# Table of gap between filled and empty levels, defect formation energy and maximum shift of a host atom for oxygen vacancies

This table holds the gap between filled and empty levels, defect formation energy and maximum shift of a host atom that I calculated for 18 oxygen vacancies. The calculations were done with PBEsol in VASP 6.6.1.

| crystal | crystal structure | defect | gap between filled and empty levels (eV) | defect formation energy (eV) | max. shift of a host atom (Å) |
|---|---|---|---|---|---|
| AlCuMo2O8 | P2 | O vacancy (site 2 of 4), cell of 23 atoms | 0.000 | 4.80 | 0.2 |
| ZrTi3O8 | Cmmm | O vacancy (site 2 of 3), cell of 23 atoms | 0.000 | 4.71 | 0.4 |
| TiSiO4 | C2/m | O vacancy (next to 3 Si), cell of 35 atoms | 0.000 | 3.83 | 1.1 |
| NbPO5 | P4/nmm | O vacancy (next to 1 Nb), cell of 27 atoms | 0.049 | 5.94 | 0.3 |
| YNbO4 | P2/c | O vacancy (3-fold site), cell of 23 atoms | 0.569 | 6.38 | 0.2 |
| Cd2WMoO8 | P2 | O vacancy (site 1 of 4), cell of 23 atoms | 1.020 | 3.98 | 0.8 |
| Mg2ZrO4 | Imma | O vacancy (next to 2 Mg and 2 Zr), cell of 27 atoms | 1.067 | 6.75 | 0.1 |
| HfSiGeSnO8 | I-4m2 | O vacancy (3-fold site), cell of 23 atoms | 1.115 | 3.52 | 0.4 |
| MgZnSnO4 | Imma | O vacancy (next to 1 Mg, 2 Sn and 1 Zn), cell of 27 atoms | 1.167 | 4.55 | 0.2 |
| MgZn5O6 | R3 | O vacancy (site 4 of 4), cell of 23 atoms | 1.407 | 3.91 | 0.3 |
| ZnCdW2O8 | P2 | O vacancy (site 4 of 4), cell of 23 atoms | 1.673 | 4.69 | 0.9 |
| SiGeO4 | P-42_1m | O vacancy (next to 1 Ge and 2 Si), cell of 23 atoms | 2.471 | 5.21 | 0.4 |
| Si3GeO8 | Cmmm | O vacancy (site 2 of 3), cell of 23 atoms | 2.970 | 5.40 | 0.4 |
| SnSiO4 | Pc | O vacancy (site 3 of 4), cell of 23 atoms | 3.053 | 3.41 | 0.5 |
| AlGaO3 | R32 | O vacancy (site 1 of 2), cell of 39 atoms | 3.241 | 5.05 | 0.3 |
| LiBO2 | P2_1/c | O vacancy (3-fold site), cell of 31 atoms | 3.554 | 6.08 | 0.6 |
| Al4SiO8 | C2/m | O vacancy (next to 3 Al), cell of 25 atoms | 3.633 | 6.29 | 0.2 |
| BeO | wurtzite | O vacancy, cell of 35 atoms | 4.643 | 1.85 | 0.1 |

I see no clear relation between the maximum shift of a host atom and the gap between filled and empty levels in this table. I treat the defects as neutral and give their energies for exchange of atoms with the pure elements.